### Table of mean nearest-neighbour distance and density of states near the Fermi level for crystals that contain zinc

Here are 15 crystals that contain zinc. For each one we give the mean nearest-neighbour distance and density of states near the Fermi level, calculated with vdW-DF-cx in SIESTA.

```
crystal     structure  mean nearest-neighbour distance (Å)  DOS within 0.2 eV of the Fermi level (states/eV per atom)
ZnPbTe2          R-3m                                2.990                                                       0.15
ZnCd2Te3        P-3m1                                2.953                                                       0.43
ZnSnTe2          P4mm                                2.864                                                       0.43
CaLi4ZnSn2       R-3m                                2.777                                                       0.29
ZnAu             R-3m                                2.756                                                       0.30
ZnAu        CsCl type                                2.699                                                       0.23
ZnSnSe2          P4mm                                2.667                                                       0.27
Zn3In2Ni3        Pmm2                                2.547                                                       0.51
ZnNi             R-3m                                2.512                                                       0.76
Zn2Pb2As3P         C2                                2.494                                                       0.05
V3Zn             Pmm2                                2.399                                                       1.19
ZnSnN2          P-6m2                                2.013                                                       0.27
ZnCoO2          P-6m2                                1.962                                                       0.56
ZnCuO2           P3m1                                1.953                                                       0.70
ZnSiN2          P-6m2                                1.824                                                       0.26
```

V3Zn has the highest density of states near the Fermi level in the table, at 1.19 states/eV per atom. Zn2Pb2As3P has the lowest density of states near the Fermi level, at 0.05 states/eV per atom. There is no clear link between the density of states near the Fermi level and the mean nearest-neighbour distance here.